Table of calculated Young's modulus and elastic constant C44: crystals that contain silicon

The table collects the calculated Young's modulus and elastic constant C44 of 15 crystals that contain silicon, obtained with MACE-MPA-0+D3(BJ) as implemented in MACE.

| crystal | structure | Young's modulus (GPa) | C44 (GPa) |
|---|---|---|---|
| Zr3Si3N8 | P-6 | 46.0 | 13 |
| SiGeO4 | I-4 | 53.8 | 22 |
| ZnSiO3 | R3m | 98.6 | 31 |
| Sr3Si6N2O12 | P-3 | 101.8 | 37 |
| Zn2SiSnO6 | R3 | 104.5 | 15 |
| InSiCN | P3m1 | 206.7 | 58 |
| Hf3Si3N8 | R3 | 213.8 | 76 |
| ZnSiN2 | R3m | 229.6 | 69 |
| Mg2SiGeN4 | I-4 | 230.4 | 164 |
| ZrSiSe | P4/nmm | 238.0 | 100 |
| Mg4TiSiO8 | F-43m | 238.7 | 101 |
| Zn4SiGeSn2O12 | R3 | 241.7 | 88 |
| SiGe5N8 | I-4 | 248.5 | 134 |
| ZrHfSiGeO8 | I-4 | 248.8 | 78 |
| ZrSiS | P4/nmm | 274.3 | 110 |

The elastic constant C44 is highest for Mg2SiGeN4 (164 GPa) and lowest for Zr3Si3N8 (13 GPa). A broad positive relation between Young's modulus and elastic constant C44 is seen: the crystals with a higher Young's modulus mostly show a higher elastic constant C44. The tendency does not hold for ZrHfSiGeO8 and Mg2SiGeN4. With a Young's modulus of 248.8 GPa, ZrHfSiGeO8 exceeds Mg2SiGeN4 (230.4 GPa), but its elastic constant C44, 78 GPa, is lower than that of Mg2SiGeN4, 164 GPa. The crystals ZnSiN2 and Mg2SiGeN4 have nearly the same Young's modulus (229.6 GPa and 230.4 GPa) but clearly different elastic constants C44 (69 GPa and 164 GPa).